# Crystals of two elements, density and mean nearest-neighbour distance

Calculated density and mean nearest-neighbour distance for 6 crystals of two elements (PBE+D4, the unnamed code). The mean atomic mass needs no calculation beyond the formula.

```
crystal           density (g/cm³)  mean nearest-neighbour distance (Å)  mean atomic mass (u)
SrCl2 (fluorite)              3.1                               3.0174                    53
Na2Te (P6_3/mmc)              3.5                               3.1568                    58
InP (wurtzite)                4.7                               2.5491                    73
Ag2O (CdI2 type)              9.1                               2.3132                    77
As2Se3 (C2/m)                 5.6                               2.5327                    77
Sb2Se3 (Pnma)                 6.0                               2.6872                    96
```

Na2Te has the largest mean nearest-neighbour distance, at 3.1568 Å. Ag2O has the smallest, at 2.3132 Å. The density broadly runs against the mean nearest-neighbour distance: a larger mean nearest-neighbour distance usually comes with a lower density. Compare Na2Te with SrCl2: Na2Te has the larger mean nearest-neighbour distance (3.1568 Å against 3.0174 Å) but the higher density (3.5 g/cm³ against 3.1 g/cm³).